## The band gaps of crystals that contain germanium

Below you will find 7 crystals that contain germanium. Their band gaps were calculated with HSE06@PBE, and GPAW was the program used. One detail to keep in mind is that the crystal structures were relaxed with rev-vdW-DF2 before these calculations were made. Strictly speaking, the mean atomic mass is not a result of these calculations but a value that follows from the formula.

```
crystal            mean atomic mass (u)  band gap (eV)
ZnGeO2 (C2/m)                      42.5           2.45
Zn2GeSe3 (P3m1)                    73.4           1.50
Ge4Se3S (P2_1)                     69.9           1.25
Ge2BiSbS5 (P3m1)                   70.7           0.87
Ge7SnTe3Se5 (Pm)                   87.8           0.80
Ge2BiSbTe5 (P3m1)                 123.8           0.66
Ge2BiSbSe5 (P3m1)                  96.8           0.51
```

Next, compare band gap and mean atomic mass. In this table, a larger band gap usually goes along with a lower mean atomic mass. Looking closely, Zn2GeSe3 and Ge4Se3S do not fit the pattern. The band gap is 1.50 eV for Zn2GeSe3 and 1.25 eV for Ge4Se3S, while the mean atomic mass is 73.4 u for Zn2GeSe3 and 69.9 u for Ge4Se3S, so the mean atomic mass of Zn2GeSe3 is higher. Of the crystals listed, 3 contain antimony. Their mean band gap is 0.68 eV, while the others have a mean of 1.50 eV. The largest band gap belongs to ZnGeO2, at 2.45 eV. At the other end sits Ge2BiSbSe5, whose band gap of 0.51 eV is the smallest in the table. Consider the series Ge2BiSbS5 0.87 eV, Ge2BiSbSe5 0.51 eV, Ge2BiSbTe5 0.66 eV. From one crystal to the next, a single element is replaced by the one below it in the same group, yet the band gap follows no single direction.